The table that follows gathers 6 crystals of space group Pmm2 together with their band gap and lattice parameter b. The values are not measured but calculated, with HISS as implemented in the unnamed code.

```
crystal     band gap (eV)  b (Å)
Pb6Te3Se2S            0.9  6.325
Al2In2P3N             1.2  7.624
Al3InSb4              1.8  8.811
Al3InAs4              2.2  8.140
Al3InP4               2.4  7.855
Al3InN4               4.2  6.383
```

I can see no clear relation between lattice parameter b and band gap in this table. With a lattice parameter b of 6.325 Å, Pb6Te3Se2S is very close to Al3InN4 at 6.383 Å. The band gap, on the other hand, is 0.9 eV for Pb6Te3Se2S and 4.2 eV for Al3InN4.